The table below lists band gap and elastic constant C44 for 9 crystals of space group R3m, all calculated with r2SCAN+D3(BJ) in VASP.

```
crystal  band gap (eV)  C44 (GPa)
BiSbS3             0.8         17
BiSb7              0.0         32
BiSbTe3            0.5         22
WSe2               1.1         15
BiSbSe3            0.4         20
SeCO               4.2          3
CSO                5.1          3
WS2                1.2         17
TeCO               3.0          4
```

In the series BiSbS3 17 GPa, BiSbSe3 20 GPa, BiSbTe3 22 GPa, one element moves down its group and the elastic constant C44 increases at every step. In most cases the crystal with the larger band gap has the lower elastic constant C44. Not every pair follows it. For BiSbTe3 the band gap is 0.5 eV and for BiSbSe3 it is 0.4 eV, but the elastic constant C44 of BiSbTe3 (22 GPa) is higher than that of BiSbSe3 (20 GPa). On average, the elastic constant C44 is 3 GPa for the 3 crystals that contain oxygen and 20 GPa for the others.